In this section I turn to 10 crystals that contain iodine. Their formation energy and band gap, as listed below, come from calculations with PBEsol that I carried out in Quantum ESPRESSO. Do not count the mean atomic mass among the results. You can work it out from the formula. Band gaps calculated with PBEsol are usually smaller than measured ones.

```json
[
  {"crystal": "Cu2IN (C2)", "formation energy (eV/atom)": 0.28, "mean atomic mass (u)": 67.00, "band gap (eV)": 0.000},
  {"crystal": "K3NaI4 (Pm-3m)", "formation energy (eV/atom)": -1.56, "mean atomic mass (u)": 80.99, "band gap (eV)": 3.510},
  {"crystal": "Ni2PI (P3m1)", "formation energy (eV/atom)": -0.06, "mean atomic mass (u)": 68.81, "band gap (eV)": 0.000},
  {"crystal": "Ba2MgI2Cl4 (I4/mmm)", "formation energy (eV/atom)": -2.09, "mean atomic mass (u)": 77.17, "band gap (eV)": 3.576},
  {"crystal": "Mg2AsI (P3m1)", "formation energy (eV/atom)": -0.82, "mean atomic mass (u)": 62.61, "band gap (eV)": 1.548},
  {"crystal": "Zn2AsI (R3m)", "formation energy (eV/atom)": -0.29, "mean atomic mass (u)": 83.15, "band gap (eV)": 0.283},
  {"crystal": "BaPbIClF2 (Pm)", "formation energy (eV/atom)": -2.42, "mean atomic mass (u)": 90.81, "band gap (eV)": 3.338},
  {"crystal": "RbCaI3 (Pnma)", "formation energy (eV/atom)": -1.78, "mean atomic mass (u)": 101.25, "band gap (eV)": 3.364},
  {"crystal": "Ag2IBr (R3m)", "formation energy (eV/atom)": -0.36, "mean atomic mass (u)": 105.64, "band gap (eV)": 0.884},
  {"crystal": "Cs6RbKI4Br4 (C2/m)", "formation energy (eV/atom)": -1.79, "mean atomic mass (u)": 109.33, "band gap (eV)": 3.797}
]
```

Now compare formation energy and band gap. Crystals with a higher formation energy mostly have a smaller band gap. This is a tendency, not a strict rule. Here is a case that breaks the rule. K3NaI4 has a formation energy of -1.56 eV/atom, BaPbIClF2 one of -2.42 eV/atom. So the formation energy is higher for K3NaI4. Its band gap is 3.510 eV, though, and that is larger than 3.338 eV for BaPbIClF2.